**Density and formation energy computed for crystals of space group Pm**

The table below lists the density and formation energy of 13 crystals of space group Pm, calculated with PBE+D3(BJ) in CP2K. Only the mean atomic mass is taken directly from the formula rather than from the calculations.

| crystal | mean atomic mass (u) | density (g/cm³) | formation energy (eV/atom) |
|---|---|---|---|
| Bi4S4I3Cl | 115.03 | 6.569 | -0.65 |
| Ge5Sn2C5 | 55.05 | 5.611 | 0.70 |
| Sn4Te2SeS5 | 80.78 | 5.292 | -0.34 |
| Si5GeSnC5 | 32.65 | 4.381 | 0.26 |
| AlGa3C2O2 | 36.52 | 4.893 | -0.67 |
| AlGaCO | 31.18 | 4.296 | -0.81 |
| CuAg5Ge2 | 93.52 | 9.503 | 0.09 |
| Bi4S4ICl3 | 99.78 | 6.193 | -0.71 |
| Mg2GeSnO4 | 37.99 | 4.161 | -1.69 |
| Ga3AlN4 | 36.52 | 5.345 | -0.82 |
| Sn4Se3S5 | 72.67 | 5.082 | -0.43 |
| CuAg5Bi2 | 127.61 | 10.881 | 0.10 |
| Si2Ge5C5 | 39.95 | 5.006 | 0.47 |

For most of the crystals, a higher density goes together with a higher mean atomic mass. An exception is Ga3AlN4: its density (5.345 g/cm³) is higher than that of Si2Ge5C5 (5.006 g/cm³), yet its mean atomic mass (36.52 u) is lower than that of Si2Ge5C5 (39.95 u). The lower density of Si2Ge5C5 relative to Ga3AlN4, despite its heavier atoms, follows from its larger volume per atom: 13.25 Å³ for Si2Ge5C5 and 11.35 Å³ for Ga3AlN4. Density being the ratio of mean atomic mass to volume per atom, no further explanation is needed. Another departure concerns Ge5Sn2C5, whose density of 5.611 g/cm³ exceeds the 5.292 g/cm³ of Sn4Te2SeS5, while its mean atomic mass of 55.05 u is lower than the 80.78 u obtained for Sn4Te2SeS5. Density equals the mean atomic mass divided by the volume per atom. For Sn4Te2SeS5, the heavier atoms are outweighed by a volume per atom of 25.34 Å³, compared with 16.29 Å³ for Ge5Sn2C5, and Sn4Te2SeS5 is therefore the less dense crystal.